Table of change in volume per atom and maximum gap near the Fermi level for point defects in crystals that contain sulfur

Calculated values of change in volume per atom and maximum gap near the Fermi level are given below for 11 point defects in crystals that contain sulfur. All calculations were performed with PBE in VASP.

| crystal | crystal structure | defect | change in volume (%) | max. gap near the Fermi level (eV) |
|---|---|---|---|---|
| Zn3HgSe2S2 | Cm | 16.7% Al | 2.246 | 0.746 |
| ScAgS2 | R3m | P-doped, cell of 28 atoms | 0.253 | 1.071 |
| Hf2SN2 | P6_3/mmc | C-doped, cell of 30 atoms | 0.591 | 0.734 |
| K2LiAgS2 | P-4m2 | Ba-doped, cell of 24 atoms | 3.892 | 1.267 |
| Zn2SeS | P-4m2 | Sb-doped, +3% biaxial strain in the (001) plane, cell of 32 atoms | 1.282 | 0.964 |
| CdS | wurtzite | Al-doped, −0.8% biaxial strain in the (0001) plane, cell of 36 atoms | −0.106 | 1.108 |
| Pb2TeS | R-3m | 14.3% Se, −1.5% biaxial strain in the (0001) plane | 0.947 | 0.363 |
| Zn2Cd2SeS3 | Pm | 25% In | 1.836 | 0.703 |
| MgCdS2 | R3m | Se-doped, cell of 28 atoms | 1.012 | 1.766 |
| ZnS | wurtzite | 12.5% P | 0.203 | 1.732 |
| SiS2 | I-42d | 25% As | 2.340 | 1.279 |

Of the listed crystals, Se-doped MgCdS2 has the largest maximum gap near the Fermi level, at 1.766 eV, and Pb2TeS with 14.3% Se the smallest, at 0.363 eV. Across the table, the maximum gap near the Fermi level shows no clear dependence on the change in volume per atom.